**Crystals that contain indium and their calculated transverse speed of sound, estimated Vickers hardness and formation energy**

Listed below are the transverse speed of sound, estimated Vickers hardness and formation energy of 9 crystals that contain indium. The numbers come from calculations with WC as the method and SIESTA 5.4.2 as the code.

| crystal | structure | transverse speed of sound (km/s) | estimated Vickers hardness (GPa) | formation energy (eV/atom) |
|---|---|---|---|---|
| In3SbP2 | I-4m2 | 2.254 | 3.92 | −0.11 |
| InSb | zinc blende | 1.918 | 3.10 | −0.08 |
| In6SbAs2P3 | P31m | 2.257 | 3.99 | −0.15 |
| Ga3InSb4 | P-43m | 2.164 | 3.88 | −0.10 |
| AlIn3P4 | P-43m | 2.867 | 5.22 | −0.29 |
| AlIn2SbAs2 | Imm2 | 2.333 | 4.17 | −0.22 |
| GaIn3Sb4 | P-43m | 1.967 | 3.25 | −0.08 |
| In4Sb3P | P-4m2 | 2.015 | 3.35 | −0.07 |
| Al3InP4 | P-43m | 3.691 | 6.23 | −0.49 |

No two crystals swap places between the ordering by estimated Vickers hardness and the ordering by transverse speed of sound. The estimated Vickers hardness spans from 3.10 GPa for InSb to 6.23 GPa for Al3InP4. Splitting the table into the 3 crystals that contain aluminium and the rest gives mean estimated Vickers hardness values of 5.21 GPa and 3.58 GPa.